### Computed volume per atom and c-axis lattice thermal conductivity at 300 K of crystals that contain antimony

The table lists 17 crystals that contain antimony with their volume per atom and c-axis lattice thermal conductivity at 300 K. We calculated these values with PET-OMat-S+D3(BJ), using UPET 0.3.1.

```
crystal              volume per atom (Å³)  c-axis lattice thermal conductivity at 300 K (W/(m K))
KMgSb (P4/nmm)                     30.691                                                       2
ZnSnSb2 (I-42d)                    31.356                                                       9
Al3SbP2 (I-4m2)                    22.891                                                      16
Al2SbP (P-4m2)                     24.341                                                      27
Ga4In2Sb3As3 (P3m1)                27.732                                                       9
Al5GaSb6 (P3m1)                    29.086                                                      25
Al2InSb3 (I-4m2)                   30.949                                                      10
CsMgSb (P4/nmm)                    35.231                                                       1
CaSb2O6 (P-31m)                    13.491                                                       6
RbMgSb (P4/nmm)                    32.863                                                       2
Al3InSb4 (I-42m)                   30.453                                                      13
Ga7Sb3As4 (R3m)                    25.436                                                      10
In7Sb3As4 (R3m)                    31.301                                                       5
CsZnSb (P-6m2)                     35.806                                                       1
AlGaIn2Sb4 (P-4m2)                 31.880                                                       9
Al7Sb3As4 (R3m)                    25.407                                                      14
SrMg2Sb2 (P-3m1)                   29.384                                                       7
```

We observe an inverse trend between the volume per atom and the c-axis lattice thermal conductivity at 300 K. Exceptions may occur. Al3InSb4 and CaSb2O6 run against this trend. Al3InSb4 has the larger volume per atom (30.453 Å³ against 13.491 Å³). Yet its c-axis lattice thermal conductivity at 300 K is higher (13 W/(m K) against 6 W/(m K)). The trend likewise fails for AlGaIn2Sb4 and KMgSb. With 31.880 Å³ against 30.691 Å³, AlGaIn2Sb4 has the larger volume per atom. The c-axis lattice thermal conductivity at 300 K of AlGaIn2Sb4 (9 W/(m K)) is still higher than that of KMgSb (2 W/(m K)). The volume per atom barely separates KMgSb (30.691 Å³) from Al3InSb4 (30.453 Å³). The c-axis lattice thermal conductivity at 300 K does, with 2 W/(m K) against 13 W/(m K). Along the series Al7Sb3As4 14 W/(m K), Ga7Sb3As4 10 W/(m K), In7Sb3As4 5 W/(m K), one element moves down its group. The c-axis lattice thermal conductivity at 300 K falls at each step. We separate the 7 crystals that contain aluminium from the rest. Their mean c-axis lattice thermal conductivity at 300 K is 16 W/(m K), against 5 W/(m K) for the others.